# The formation energy and minimum direct gap of crystals that contain germanium

For 12 crystals that contain germanium, we collect here the formation energy and minimum direct gap as calculated with r2SCAN using GPAW. Unlike the other columns, the mean atomic mass comes from the formula alone rather than from the calculations. Not all of these crystals need be possible to make, and calculations of this kind cannot settle the question. Some exist only on paper.

| crystal | formation energy (eV/atom) | mean atomic mass (u) | minimum direct gap (eV) |
|---|---|---|---|
| CsGeI3 (P4/mbm) | −1.06 | 117.2 | 0.6 |
| Ge2PbTe2Se (P3m1) | −0.22 | 114.4 | 1.0 |
| SiGeSnTe6 (Cc) | −0.03 | 109.4 | 0.7 |
| CaCu2GeTe4 (I-4) | −0.42 | 93.8 | 0.2 |
| CsGeF3 (R3c) | −2.62 | 52.5 | 4.7 |
| Si9Ge7 (P3m1) | 0.03 | 47.6 | 0.6 |
| SiGeSnS6 (Cc) | −0.51 | 45.8 | 2.3 |
| GeSnO4 (P-42_1m) | −1.81 | 42.6 | 1.8 |
| Ge2SnO6 (C2) | −1.66 | 40.0 | 3.5 |
| GeO2 (Pbcn) | −1.79 | 34.9 | 2.6 |
| Si11Ge (C2) | 0.00 | 31.8 | 0.9 |
| TiGeO4 (P321) | −2.41 | 30.7 | 4.4 |

Among these crystals, Si9Ge7 has the highest formation energy at 0.03 eV/atom, while CsGeF3 has the lowest at −2.62 eV/atom. The minimum direct gap and the formation energy tend to run counter to each other, with a larger minimum direct gap generally accompanied by a lower formation energy. Not every crystal follows this pattern. Compare Ge2PbTe2Se and CsGeI3, whose minimum direct gap values are 1.0 eV and 0.6 eV, respectively. Although the minimum direct gap of Ge2PbTe2Se is larger, its formation energy (−0.22 eV/atom) is higher than that of CsGeI3 (−1.06 eV/atom). Taken as a group, the 4 crystals that contain silicon show a mean formation energy of −0.13 eV/atom. For the remaining crystals the mean is −1.50 eV/atom.